This table gives calculated values of the mean nearest-neighbour distance, work function and surface energy for 13 films with (010) faces. The calculations used PBEsol and were carried out in Quantum ESPRESSO.

| crystal | crystal structure | film | mean nearest-neighbour distance (Å) | work function (eV) | surface energy (J/m²) |
|---|---|---|---|---|---|
| YNi(010) | Pnma | 8.2 Å | 2.545 | 3.5 | 1.45 |
| Pt2SiGe(010) | Pmc2_1 | 6.0 Å | 2.366 | 4.9 | 1.93 |
| TiCoSi(010) | Pnma | 3.7 Å | 2.325 | 4.5 | 2.59 |
| In2Cu(010) | C2/m | 5.2 Å | 2.608 | 4.3 | 0.69 |
| TaNbN2(010) | Pmm2 | 4.4 Å | 2.098 | 4.0 | 3.39 |
| ZrHfMo2C4(010) | C2/m | 6.3 Å | 2.082 | 3.8 | 3.08 |
| Cu5Pt(010) | Cmmm | 10.8 Å | 2.532 | 4.7 | 1.91 |
| TaWO4(010) | Cmmm | 14.1 Å | 1.968 | 4.9 | 1.38 |
| LaAu(010) | Cmcm | 22.7 Å | 3.096 | 2.8 | 0.81 |
| HfTiN2(010) | Pmmn | 6.6 Å | 2.109 | 2.5 | 1.55 |
| InS(010) | Pnnm | 5.3 Å | 2.640 | 4.5 | 0.61 |
| NbVS4(010) | Cmmm | 4.1 Å | 2.325 | 5.5 | 0.74 |
| FeCoB2(010) | Pmc2_1 | 7.8 Å | 1.907 | 4.8 | 3.50 |

The table shows a tendency for the mean nearest-neighbour distance to decrease as the surface energy increases, such that crystals with a higher surface energy mostly have a smaller mean nearest-neighbour distance. One deviation concerns TiCoSi(010) and TaWO4(010). The surface energy is higher for TiCoSi(010), at 2.59 J/m² against 1.38 J/m², but the mean nearest-neighbour distance of TiCoSi(010), 2.325 Å, is larger than that of TaWO4(010), 1.968 Å. The mean nearest-neighbour distance ranges from 1.907 Å for FeCoB2(010) to 3.096 Å for LaAu(010).